Quantum ESPRESSO calculations at the PBEsol level supplied the formation energies of the 18 crystals that contain indium collected here. Mean atomic masses are fixed by the formula alone and are not outputs of the calculations.

```
crystal                mean atomic mass (u)  formation energy (eV/atom)
InTlPt10AsP (Pmm2)                   169.71                      -0.299
AlIn5Pt3 (P3m1)                      131.81                      -0.516
La3GaIn4 (I4/mcm)                    118.22                      -0.569
MnInNiPt (F-43m)                     105.88                      -0.214
GaIn4Sb3As2 (R3m)                    104.41                      -0.113
AlIn4SbAs4 (I-4)                      90.77                      -0.206
In5SbAs2P2 (R3m)                      90.77                      -0.147
LiInSn (half-Heusler)                 80.16                      -0.243
Al3InSb2As2 (Pmm2)                    73.64                      -0.205
Ga5InAs3P3 (Pm)                       65.09                      -0.317
AlGa2In2P5 (R3m)                      55.09                      -0.330
AlIn2N3 (Cmc2_1)                      49.77                      -0.512
YScInN3 (Pmmm)                        48.45                      -1.228
ScInN2 (Pmma)                         46.95                      -0.913
YAlInN3 (I4mm)                        45.45                      -0.831
ScAlGaInS6 (R3)                       44.88                      -1.027
Sc3Ga3In2N8 (Pm)                      42.86                      -0.846
ScGa2InO6 (P-3m1)                     39.52                      -2.301
```

Sorting the table by mean atomic mass reveals a broad trend: crystals with a higher mean atomic mass mostly have a higher formation energy too. One pair that goes against it is AlIn5Pt3 and Al3InSb2As2. Although AlIn5Pt3 has the higher mean atomic mass, 131.81 u compared with 73.64 u, its formation energy of -0.516 eV/atom is lower than the -0.205 eV/atom of Al3InSb2As2.

The same holds for InTlPt10AsP compared with In5SbAs2P2. Although InTlPt10AsP has a higher mean atomic mass (169.71 u versus 90.77 u), its formation energy of -0.299 eV/atom is lower than the value of -0.147 eV/atom for In5SbAs2P2. A mean formation energy of -1.263 eV/atom for the 5 crystals that contain scandium stands against -0.346 eV/atom for all the others. Across the table, formation energies run from -2.301 eV/atom for ScGa2InO6 to -0.113 eV/atom for GaIn4Sb3As2.